# Lattice parameter c and volume per atom of crystals with the rutile structure

Below, the lattice parameter c and volume per atom of 13 crystals with the rutile structure are shown. These values were obtained from optB88-vdW calculations in CP2K. Unlike the other columns, the mean atomic mass is taken from the formula. No calculation is needed for it.

| crystal | c (Å) | mean atomic mass (u) | volume per atom (Å³) |
|---|---|---|---|
| SiO2 | 2.69 | 20.0 | 7.9 |
| GeO2 | 2.93 | 34.9 | 9.8 |
| RuO2 | 3.14 | 44.4 | 10.7 |
| IrO2 | 3.18 | 74.7 | 10.8 |
| OsO2 | 3.21 | 74.1 | 10.8 |
| WO2 | 2.70 | 71.9 | 11.1 |
| MgF2 | 3.13 | 20.8 | 11.4 |
| ZnF2 | 3.20 | 34.5 | 12.0 |
| HfO2 | 3.22 | 70.2 | 12.5 |
| SnO2 | 3.26 | 50.2 | 12.7 |
| PdF2 | 3.56 | 48.1 | 14.0 |
| OsS2 | 3.70 | 84.8 | 17.8 |
| OsSe2 | 3.91 | 116.1 | 21.2 |

Of all entries, the lattice parameter c of OsSe2 is largest (3.91 Å). That of SiO2 is smallest (2.69 Å). In most cases, a larger lattice parameter c goes with a larger volume per atom. Exceptions may occur. Against this tendency, the volume per atom of RuO2 (10.7 Å³) is smaller than that of WO2 (11.1 Å³), although RuO2 has a larger lattice parameter c (3.14 Å against 2.70 Å). Consider OsO2 3.21 Å, OsS2 3.70 Å, OsSe2 3.91 Å. One element is replaced by the next one down its group. The lattice parameter c rises every time.